Calculated data: lattice parameter a and density of 18 crystals of the Cu3Au type. Method: PBE. Program: VASP. Unlike the other columns, the mean atomic mass is derived from the formula.

\begin{tabular}{lrrr}
\hline
crystal & mean atomic mass (u) & a (Å) & density (g/cm³) \\
\hline
Ba3Si & 110.0 & 5.43 & 4.6 \\
Ba3Rh & 128.7 & 5.34 & 5.6 \\
SrY3 & 88.6 & 5.24 & 4.1 \\
BiTe3 & 147.9 & 4.90 & 8.4 \\
Sn3Se & 108.8 & 4.75 & 6.7 \\
CuSb3 & 107.2 & 4.59 & 7.4 \\
ScIn3 & 97.4 & 4.54 & 6.9 \\
Mg3Se & 38.0 & 4.46 & 2.9 \\
HfTa3 & 180.3 & 4.29 & 15.2 \\
AuAs3 & 105.4 & 4.26 & 9.1 \\
Si3Br & 41.0 & 4.24 & 3.6 \\
BaB3 & 42.4 & 4.11 & 4.1 \\
LiTa3 & 137.4 & 4.10 & 13.2 \\
ZrP3 & 46.0 & 4.01 & 4.7 \\
SrB3 & 30.0 & 3.84 & 3.5 \\
OsC3 & 56.6 & 3.26 & 10.9 \\
TmH3 & 43.0 & 3.25 & 8.4 \\
Be3B & 9.5 & 3.07 & 2.2 \\
\hline
\end{tabular}

A higher density mostly goes with a higher mean atomic mass in this table. Compare OsC3 with Ba3Rh. OsC3 has the higher density (10.9 g/cm³ against 5.6 g/cm³), but its mean atomic mass is lower (56.6 u against 128.7 u). Ba3Rh is less dense than OsC3 although its atoms are heavier. The reason is that they take up more room: 38.0 Å³ per atom against 8.6 Å³. TmH3 and Ba3Si also break the trend. TmH3 has the higher density (8.4 g/cm³ against 4.6 g/cm³), but its mean atomic mass of 43.0 u is lower than the 110.0 u of Ba3Si. Why is Ba3Si less dense than TmH3 with heavier atoms? Its atoms take up more room, 40.0 Å³ per atom against 8.5 Å³. The highest density is that of HfTa3, at 15.2 g/cm³. The lowest density is that of Be3B, at 2.2 g/cm³.